### Computed minimum direct gap and volume per atom of crystals that contain phosphorus

The calculations covered 9 crystals that contain phosphorus. They were done in GPAW 26.7.0 with PW91. The table records the minimum direct gap and volume per atom for each.

| crystal | minimum direct gap (eV) | volume per atom (Å³) |
|---|---|---|
| GaInP2 (R3m) | 0.5 | 23.73 |
| GaP (R-3m) | 1.1 | 21.34 |
| GaP (wurtzite) | 1.3 | 21.24 |
| GaP (zinc blende) | 1.4 | 21.23 |
| GaAlP2 (P3m1) | 1.5 | 21.06 |
| AlInP2 (P-4m2) | 1.6 | 23.36 |
| AlGa3P4 (Pmm2) | 1.7 | 21.15 |
| GaAlP2 (R3m) | 1.7 | 21.05 |
| BP (zinc blende) | 3.4 | 11.76 |

A larger minimum direct gap generally went with a smaller volume per atom. This was a tendency, not a strict rule. AlInP2 went against this. Its minimum direct gap was larger than that of GaP (wurtzite) (1.6 eV against 1.3 eV). Yet its volume per atom was larger: 23.36 Å³ against 21.24 Å³. GaInP2 had the largest volume per atom in the table, 23.73 Å³. BP had the smallest, 11.76 Å³. PW91 usually gives volumes slightly larger than measured. Densities therefore come out slightly too low.